Crystals of space group P-6m2 that contain platinum and their formation energy and lattice parameter a

This covers 6 crystals of space group P-6m2 that contain platinum. For each one the table gives formation energy and lattice parameter a, calculated with LDA in the unnamed code.

| crystal | formation energy (eV/atom) | a (Å) |
|---|---|---|
| Au2PtIr | 0.26 | 2.7445 |
| NiAu2Pt | 0.13 | 2.7422 |
| Au2PdPt | 0.01 | 2.7637 |
| AgAu2Pt | 0.00 | 2.7932 |
| PtMoSe4 | -0.30 | 3.3299 |
| Pd2Pt2SiGe | -0.38 | 4.2024 |

Lattice parameter a and formation energy tend to go opposite ways. Where the lattice parameter a is larger, the formation energy is usually lower. It doesn't hold for every pair. Au2PtIr has a lattice parameter a of 2.7445 Å and NiAu2Pt one of 2.7422 Å. Still, the formation energy of Au2PtIr (0.26 eV/atom) is higher than that of NiAu2Pt (0.13 eV/atom). Au2PtIr and AgAu2Pt are close in lattice parameter a (2.7445 Å, 2.7932 Å) but not in formation energy (0.26 eV/atom, 0.00 eV/atom).